GLLB-SC calculations in GPAW 26.7.0 gave the minimum direct gaps listed here for 7 crystals of space group Amm2. Structures: relaxed with PBEsol before these calculations. The column of mean atomic mass is taken from the formula alone.

```
crystal     minimum direct gap (eV)  mean atomic mass (u)
Al2Ga2Sb3P                     0.63                  73.7
SnH5CI3N2                      0.99                  45.4
CdPb3Te3Se                     1.02                 149.5
Ga3AlAs4                       1.23                  67.0
Al3InP4                        2.57                  40.0
K2TaNbO6                       4.09                  44.8
BaCaTi2O6                      4.71                  36.9
```

Broadly, minimum direct gap and mean atomic mass run opposite, so a larger minimum direct gap usually means a lower mean atomic mass. Compare CdPb3Te3Se and Al2Ga2Sb3P: the minimum direct gap is 1.02 eV against 0.63 eV, so larger for CdPb3Te3Se, but the mean atomic mass of CdPb3Te3Se, 149.5 u, is higher than the 73.7 u of Al2Ga2Sb3P.

Calculations of this kind leave open whether all these crystals can be made. Some are known only on paper.